## Calculated maximum zone-centre phonon frequency without LO shift, bulk modulus and density for crystals that contain palladium

The numbers below are calculated, not measured: maximum zone-centre phonon frequency without LO shift, bulk modulus and density for 11 crystals that contain palladium, obtained with PBEsol in GPAW 26.7.0. Only the mean atomic mass is not a result of the calculations, since it is just the formula weight divided by the number of atoms.

| crystal | structure | mean atomic mass (u) | max. phonon at Γ, no LO shift (cm⁻¹) | bulk modulus (GPa) | density (g/cm³) |
|---|---|---|---|---|---|
| MgPd | CsCl type | 65.4 | 250 | 105.7 | 6.994 |
| CsKPdF6 | F-43m | 43.6 | 577 | 16.4 | 3.977 |
| PdPt | P4/mmm | 150.8 | 215 | 247.2 | 16.961 |
| Al3Pd5 | Cmmm | 76.6 | 331 | 176.9 | 8.972 |
| AlAg2Pd | F-43m | 87.3 | 216 | 144.3 | 9.350 |
| LiPd2Bi | Heusler | 107.2 | 312 | 101.6 | 10.593 |
| AgPd2Bi | Heusler | 132.4 | 144 | 132.9 | 12.446 |
| Pd2SiGe | P4/mmm | 78.4 | 297 | 131.2 | 8.811 |
| YPdBi | half-Heusler | 134.8 | 164 | 89.9 | 9.246 |
| CaPd2 | cubic Laves | 84.3 | 261 | 110.2 | 7.600 |
| Cs2PdF6 | Fm-3m | 54.0 | 568 | 16.9 | 4.501 |

Of all the entries, CsKPdF6 has the lowest bulk modulus (16.4 GPa), while PdPt has the highest (247.2 GPa). Density and bulk modulus broadly move in the same direction in this set: a higher density tends to come with a higher bulk modulus. LiPd2Bi and Al3Pd5 go against the trend. The density is higher for LiPd2Bi (10.593 g/cm³ versus 8.972 g/cm³), but the bulk modulus of LiPd2Bi (101.6 GPa) is lower than that of Al3Pd5 (176.9 GPa).